Calculated maximum gap near the Fermi level and change in volume per atom of point defects in crystals that contain oxygen

Calculated maximum gap near the Fermi level and change in volume per atom (method PBEsol, code VASP) are tabulated for 13 point defects in crystals that contain oxygen.

| crystal | crystal structure | defect | max. gap near the Fermi level (eV) | change in volume (%) |
|---|---|---|---|---|
| Ta2O5 | Cmmm | P-doped, cell of 28 atoms | 0.705 | 2.363 |
| BaZrO3 | cubic perovskite | 16.7% N | 1.709 | 2.006 |
| Si3GeO8 | C2/m | 16.7% Al | 3.825 | 1.854 |
| ZnAg2SiO4 | Pc | Ge-doped, cell of 32 atoms | 0.350 | 1.534 |
| In2Si2O7 | C2/m | Ge-doped, cell of 33 atoms | 2.689 | 1.303 |
| ZrHfSi2O8 | I-4 | N-doped, cell of 24 atoms | 2.853 | 0.824 |
| Zn2Sn3O8 | P6_3mc | Al-doped, cell of 26 atoms | 1.107 | 0.603 |
| SiO2 | C2 | F-doped, cell of 24 atoms | 3.468 | 0.313 |
| MgZnO2 | Amm2 | N-doped, −0.5% biaxial strain in the (10-10) plane, cell of 32 atoms | 1.206 | 0.034 |
| ZrO2 | Pca2_1 | Hf-doped, cell of 24 atoms | 3.856 | -0.371 |
| SrTiO3 | cubic perovskite | 12.5% V | 1.411 | -0.738 |
| La2AlGaO6 | I4/m | Y-doped, cell of 40 atoms | 3.472 | -0.807 |
| Li2BiAsO6 | R3 | Si-doped, cell of 40 atoms | 1.504 | -0.884 |

The change in volume per atom does not follow the maximum gap near the Fermi level in any clear way. In the table, Ge-doped ZnAg2SiO4 has the smallest maximum gap near the Fermi level, 0.350 eV, and Hf-doped ZrO2 the largest, 3.856 eV. For Si3GeO8 with 16.7% Al and Hf-doped ZrO2 the maximum gap near the Fermi level nearly matches (3.825 eV, 3.856 eV), while the change in volume per atom clearly does not (1.854 %, -0.371 %).